Each row gives the calculated density of states near the Fermi level and work function of one of 8 films with (010) faces (r2SCAN, VASP 6.6.1). Each structure was first relaxed with PBEsol.

```
crystal          crystal structure                    film  DOS within 0.2 eV of the Fermi level (states/eV per atom)  work function (eV)
Si2GeSnC2(010)                  Cm                   5.2 Å                                                       0.34                 5.1
IrTe2(010)                    C2/m                   8.0 Å                                                       0.42                 4.9
Ca2Cu(010)                    Pnma                   4.1 Å                                                       0.74                 2.8
WSiC2(010)                  Pmn2_1                  13.3 Å                                                       0.73                 4.7
Fe3Co2(010)                   Fmmm                   7.9 Å                                                       0.66                 4.9
CoNiSi2(010)                Pmn2_1                  10.3 Å                                                       0.64                 5.0
TcO2(010)                   P2_1/c                   9.5 Å                                                       0.51                 5.7
ZrTa2W3Si3(010)                  –  9 Å, Zr at the surface                                                       0.78                 3.4
```

- The largest work function belongs to TcO2(010) (5.7 eV), the smallest to Ca2Cu(010) (2.8 eV).
- Where the density of states near the Fermi level is higher, the work function tends to be smaller.
- CoNiSi2(010) goes against this: its density of states near the Fermi level is higher than that of IrTe2(010) (0.64 states/eV per atom against 0.42 states/eV per atom), yet its work function is larger (5.0 eV against 4.9 eV).
- Ca2Cu(010) and WSiC2(010) almost match in density of states near the Fermi level (0.74 states/eV per atom against 0.73 states/eV per atom). Their work functions, 2.8 eV and 4.7 eV, do not.